# Effective electron mass, band gap and effective hole mass for a set of crystals of space group R3m

For 8 crystals of space group R3m, the effective electron mass, band gap and effective hole mass were calculated with PBE using VASP 6.6.1. The results are given below. Measured band gaps are usually larger than those obtained with PBE.

```
crystal       electron mass (mₑ)  band gap (eV)  hole mass (mₑ)
ScGaIn3N5                  0.086          0.322            0.48
Zn4Cd3HgSe8                0.046          0.371            0.12
Cd5SeS4                    0.099          0.678            0.32
Zn3CdSe4                   0.076          0.728            0.24
Mg2Zn3Cd2Te7               0.091          0.813            0.25
YSc2Ga2N5                  0.431          0.886            0.66
Mg2Zn2Te3Se                0.116          1.222            0.28
LaCuPCl                    1.008          1.901            1.62
```

LaCuPCl shows the largest effective hole mass, 1.62 mₑ, while Zn4Cd3HgSe8 shows the smallest effective hole mass, 0.12 mₑ. The effective hole mass and the effective electron mass generally rise together across the table. ScGaIn3N5 and Mg2Zn2Te3Se run against this tendency: ScGaIn3N5 has the larger effective hole mass (0.48 mₑ against 0.28 mₑ), yet its effective electron mass is smaller (0.086 mₑ against 0.116 mₑ). Crystals that contain zinc, 4 in number, average an effective hole mass of 0.22 mₑ. The rest average 0.77 mₑ.